### Calculated longitudinal speed of sound, minimum optical phonon frequency and transverse speed of sound of crystals of two elements

This table gives longitudinal speed of sound, minimum optical phonon frequency and transverse speed of sound for 10 crystals of two elements. None of these values are measured. They come from PET-OMat-S calculations carried out in UPET.

```
crystal	structure	longitudinal speed of sound (km/s)	min. optical phonon at Γ (cm⁻¹)	transverse speed of sound (km/s)
SiPb3	P6_3mc	2.2	11.35	0.793
Si3Sb4	P31c	3.5	37.50	1.786
CaGa2	cubic Laves	4.4	91.47	2.809
FeW3	Fm-3m	4.5	129.73	2.177
Si4Pb	R3m	5.0	30.76	2.790
Ni3Pt	Cu3Au type	5.1	152.87	2.645
TaMo2	P4/mmm	5.2	77.42	2.593
Ni3Pd	R-3m	5.5	79.46	2.871
RhRu9	P-6m2	6.5	51.40	3.697
Mn4N	Pm-3m	6.9	99.12	4.061
```

The longitudinal speed of sound and the transverse speed of sound tend to go together in this table: a higher longitudinal speed of sound usually comes with a higher transverse speed of sound. The trend does not hold for TaMo2 and CaGa2. The longitudinal speed of sound is 5.2 km/s for TaMo2 and 4.4 km/s for CaGa2, while the transverse speed of sound is 2.593 km/s and 2.809 km/s respectively, so the transverse speed of sound of TaMo2 is lower.